Films that contain zinc and their calculated minimum direct gap, electron affinity and ionisation energy

Calculated values of minimum direct gap, electron affinity and ionisation energy are given below for 7 films that contain zinc. All were obtained with PBEsol using SIESTA. Structural relaxation was carried out in advance with HSE06.

| crystal | crystal structure | film | minimum direct gap (eV) | electron affinity (eV) | ionisation energy (eV) |
|---|---|---|---|---|---|
| ZnCN2(110) | I-42d | 9.3 Å | 3.79 | 2.54 | 6.07 |
| TiZnO3(10-11) | R-3 | 8.4 Å | 2.95 | 3.73 | 6.66 |
| MgZnSe2(110) | I-42d | 6.2 Å | 2.53 | 3.40 | 5.93 |
| Zn3Hg2Se5(100) | Imm2 | 4.1 Å | 2.14 | 3.63 | 5.77 |
| Zn4CdTeSe4(11-20) | R3m | 6.1 Å | 1.94 | 3.71 | 5.65 |
| SrZn2P2(11-20) | P-3m1 | 8.1 Å | 1.38 | 2.41 | 3.79 |
| LaZnPO(100) | P4/nmm | 6.0 Å | 0.93 | 2.90 | 3.67 |

Where the ionisation energy is higher, the minimum direct gap is, as a rule, larger too. Against this trend, the minimum direct gap of TiZnO3(10-11) (2.95 eV) is smaller than that of ZnCN2(110) (3.79 eV), even though the ionisation energy of TiZnO3(10-11) (6.66 eV) is higher than that of ZnCN2(110) (6.07 eV). The highest ionisation energy in the table is found for TiZnO3(10-11) (6.66 eV), the lowest for LaZnPO(100) (3.67 eV).